# Density of states near the Fermi level and work function of films with (010) faces

The table below gives the density of states near the Fermi level and work function of 11 films with (010) faces. All values come from optB88-vdW calculations carried out in CP2K. Before these calculations, we relax the crystal structures with PBEsol.

```
crystal         crystal structure    film  DOS within 0.2 eV of the Fermi level (states/eV per atom)  work function (eV)
Zr2HfN3(010)                 C2/m   9.6 Å                                                       0.37                3.38
HfTa2C3(010)                 Immm   6.7 Å                                                       0.22                3.58
NbVC(010)                  P2_1/m   4.5 Å                                                       0.87                3.83
TiGe2(010)                   Fddd   8.5 Å                                                       0.54                4.63
ReSb4(010)                    P-1  12.9 Å                                                       0.49                4.64
CuAg2Sn(010)                   Pm  20.6 Å                                                       0.29                4.67
TiPdSi2(010)               Pmc2_1  14.3 Å                                                       0.57                4.77
TaNb3AsP3(010)                 Cm   6.7 Å                                                       0.61                4.90
W3Mo2(010)                   Fmmm   6.7 Å                                                       0.87                4.95
TaIrSi(010)                  Pnma   5.7 Å                                                       0.67                5.03
AlRu3(010)                   Immm   6.5 Å                                                       1.01                5.19
```

On the whole, the density of states near the Fermi level grows with the work function, although the trend admits exceptions. One exception concerns TiPdSi2(010) and NbVC(010): TiPdSi2(010) has the larger work function, 4.77 eV compared with 3.83 eV, but its density of states near the Fermi level, 0.57 states/eV per atom, is lower than the 0.87 states/eV per atom of NbVC(010).